# Crystals that contain barium, calculated density and mean nearest-neighbour distance

Listed: 6 crystals that contain barium, with their density and mean nearest-neighbour distance from LC-ωPBE calculations in the unnamed plane-wave code. No calculation is needed for the mean atomic mass, which follows from the formula.

<table>
<tr><th>crystal</th><th>structure</th><th>mean atomic mass (u)</th><th>density (g/cm³)</th><th>mean nearest-neighbour distance (Å)</th></tr>
<tr><td>BaSrLi2Bi2</td><td>P-3m1</td><td>109.46</td><td>5.96</td><td>3.0690</td></tr>
<tr><td>BaCaLi2Bi2</td><td>P-3m1</td><td>101.54</td><td>5.89</td><td>3.0327</td></tr>
<tr><td>Ba2SrCaLi4Bi4</td><td>C2/m</td><td>105.50</td><td>5.93</td><td>3.0298</td></tr>
<tr><td>Ba2ZrPdO6</td><td>Fm-3m</td><td>56.83</td><td>7.05</td><td>2.1709</td></tr>
<tr><td>Ba2LaNbO6</td><td>C2/m</td><td>60.25</td><td>6.26</td><td>2.1692</td></tr>
<tr><td>BaSrZrPdO6</td><td>F-43m</td><td>51.86</td><td>6.59</td><td>2.1524</td></tr>
</table>

Crystals with a higher mean atomic mass mostly have a larger mean nearest-neighbour distance as well. An exception: the mean atomic mass of Ba2SrCaLi4Bi4 is higher than that of BaCaLi2Bi2 (105.50 u against 101.54 u), but its mean nearest-neighbour distance is smaller (3.0298 Å against 3.0327 Å). The mean nearest-neighbour distance is largest for BaSrLi2Bi2 (3.0690 Å) and smallest for BaSrZrPdO6 (2.1524 Å).